Maximum zone-centre phonon frequency without LO shift and bulk modulus of crystals of three elements

The values of maximum zone-centre phonon frequency without LO shift and bulk modulus in this table are calculated, not measured. They come from PBEsol runs in GPAW 26.7.0 for 9 crystals of three elements.

| crystal | structure | max. phonon at Γ, no LO shift (cm⁻¹) | bulk modulus (GPa) |
|---|---|---|---|
| YPS4 | I-4 | 547.0 | 30 |
| CuAgI2 | P3m1 | 145.0 | 40 |
| Al3Sb2As | Imm2 | 342.9 | 59 |
| PbSnS2 | R-3m | 227.5 | 60 |
| Li2AuGe | F-43m | 387.3 | 71 |
| LaLuF6 | P2/m | 448.4 | 77 |
| Al2AsP | Pmn2_1 | 426.8 | 80 |
| AlGaCu | half-Heusler | 264.6 | 100 |
| ZnRu2Si | P4/mmm | 332.5 | 232 |

The maximum zone-centre phonon frequency without LO shift ranges from 145.0 cm⁻¹ for CuAgI2 to 547.0 cm⁻¹ for YPS4. No clear link between bulk modulus and maximum zone-centre phonon frequency without LO shift appears here.